The table below holds calculated values of elastic constant C11, Young's modulus and density for 14 crystals of space group R-3 that contain oxygen. All of them come from SevenNet-0 runs in SevenNet 0.13.0.

| crystal | C11 (GPa) | Young's modulus (GPa) | density (g/cm³) |
|---|---|---|---|
| SiPbB2O6 | 294 | 143 | 5.462 |
| SnPbB2O6 | 207 | 107 | 5.902 |
| BaSbO3 | 192 | 132 | 6.490 |
| GePbB2O6 | 253 | 129 | 5.781 |
| Al2O3 | 425 | 294 | 3.692 |
| CaSnO3 | 215 | 137 | 4.955 |
| Li16Sb2N8O | 146 | 128 | 2.969 |
| Li2TaPO6 | 334 | 286 | 5.866 |
| LiBiO3 | 142 | 42 | 6.712 |
| Ir3RuO8 | 402 | 253 | 11.202 |
| Sc2O3 | 286 | 187 | 3.640 |
| CdPbO3 | 186 | 92 | 8.287 |
| Li2TaSbO6 | 248 | 221 | 6.323 |
| Ba2ZnB6O12 | 145 | 64 | 3.917 |

The elastic constant C11 ranges from 142 GPa for LiBiO3 to 425 GPa for Al2O3. The table shows a tendency for the Young's modulus to increase with the elastic constant C11. SiPbB2O6 and Li2TaSbO6 go against this tendency: SiPbB2O6 has the higher elastic constant C11 (294 GPa against 248 GPa), yet its Young's modulus is lower (143 GPa against 221 GPa). The elastic constant C11 decreases steadily along SiPbB2O6 294 GPa, GePbB2O6 253 GPa, SnPbB2O6 207 GPa, where only one element moves down its group.